The table below lists the volume per atom and formation energy of 9 crystals that contain cobalt. I calculated all values with revPBE in Quantum ESPRESSO 7.5.

```
crystal      structure  volume per atom (Å³)  formation energy (eV/atom)
CoSi         CsCl type                  10.9                      -0.334
CoSi             P2_13                  11.0                      -0.543
CoSi         rock salt                  12.8                       0.154
CoRu2Mo          P-6m2                  13.8                       0.130
Co2Ru4WMo        P-6m2                  13.9                       0.142
CoRu2W           P-6m2                  14.0                       0.155
CoSi          P6_3/mmc                  15.1                       0.126
Co2PI            P-6m2                  16.3                       0.153
CoSi       zinc blende                  16.6                       0.406
```

The highest formation energy in the table belongs to CoSi (zinc blende), at 0.406 eV/atom, and the lowest to CoSi (P2_13), at -0.543 eV/atom. On the whole, the volume per atom is larger where the formation energy is higher, though not in every case.

Compare CoSi (rock salt) with CoSi (P6_3/mmc). Although CoSi (rock salt) has the higher formation energy, 0.154 eV/atom against 0.126 eV/atom, its volume per atom of 12.8 Å³ is smaller than that of CoSi (P6_3/mmc), 15.1 Å³. In formation energy, CoSi (rock salt) and Co2PI are nearly twins (0.154 eV/atom and 0.153 eV/atom). In volume per atom they are not, with 12.8 Å³ for CoSi (rock salt) and 16.3 Å³ for Co2PI.